**Calculated formation energy, density and mean nearest-neighbour distance of crystals of space group P-6m2**

The following table contains formation energy, density and mean nearest-neighbour distance for 16 crystals of space group P-6m2. The values were calculated with VASP at the r2SCAN level. The mean atomic mass given in the table is derived from the formula, not from the calculations.

```
crystal   mean atomic mass (u)  formation energy (eV/atom)  density (g/cm³)  mean nearest-neighbour distance (Å)
Mg2ZnO3                   27.0                       -2.52            4.046                                2.007
SnSiO4                    35.1                       -2.18            2.619                                1.682
Sc5InN6                   35.3                       -1.74            4.276                                2.153
Nb2VN3                    46.5                       -1.32            7.609                                2.170
HfV5N6                    43.1                       -1.29            7.918                                2.075
HfMo2N3                   68.7                       -0.82           10.761                                2.208
MgCo6P4                   45.6                       -0.56            6.823                                2.252
Ti6GaSb                   59.8                       -0.37            5.856                                2.871
Ni8SiGe3                  59.6                       -0.31            8.754                                2.349
Zn4As2Se                  70.0                       -0.28            4.884                                2.376
Mg7Zn                     29.4                        0.01            2.322                                3.065
TaCo6W                    89.8                        0.02           13.036                                2.460
SiGe                      50.4                        0.03            3.923                                2.380
Ru3Ge2                    89.7                        0.09            9.609                                2.461
InAgBi2                  160.2                        0.10            9.263                                2.994
InCuAg2                   98.5                        0.13            9.326                                2.759
```

Crystals with a higher formation energy tend to have a larger mean nearest-neighbour distance as well. This tendency is not followed by SiGe and Ti6GaSb. Although SiGe has the higher formation energy (0.03 eV/atom against -0.37 eV/atom), its mean nearest-neighbour distance is smaller (2.380 Å against 2.871 Å). Ru3Ge2 and Mg7Zn also depart from the tendency. Although a higher formation energy is found for Ru3Ge2 (0.09 eV/atom against 0.01 eV/atom), its mean nearest-neighbour distance is smaller, with 2.461 Å against 3.065 Å for Mg7Zn. Averaged over the 4 crystals that contain nitrogen, the formation energy is -1.29 eV/atom. For the other crystals the average is -0.49 eV/atom. The formation energy ranges from -2.52 eV/atom for Mg2ZnO3 to 0.13 eV/atom for InCuAg2.